**Band gaps calculated for crystals that contain tin**

For 8 crystals that contain tin, the band gaps were computed at the WC level with FLEUR MaX-R8.1. The results are collected in the table. All crystal structures had first been relaxed with PBEsol before the values were calculated. The column of mean atomic masses is taken from the formulas and does not stem from the calculations.

```
crystal     structure  band gap (eV)  mean atomic mass (u)
Ni6HgSn          R-3m           0.00                  83.9
K2Sn2O3          R-3m           1.00                  51.9
SnO2         I4_1/amd           1.52                  50.2
Tl2GeSnCl6     P4/mmm           0.00                  81.3
Zn3SnO4          Imm2           1.55                  47.4
AuPdSnSb         P3m1           0.00                 136.0
HfSnPb2O6      P4/mmm           2.42                  80.8
Ag3Sn           Fm-3m           0.00                 110.6
```

Where the band gap is larger, the mean atomic mass is, as a rule, lower. Against this trend, the mean atomic mass of HfSnPb2O6 (80.8 u) is higher than that of SnO2 (50.2 u), even though the band gap of HfSnPb2O6 (2.42 eV) is larger than that of SnO2 (1.52 eV). A mean band gap of 1.62 eV is found for the 4 crystals that contain oxygen, compared with 0.00 eV for the remainder.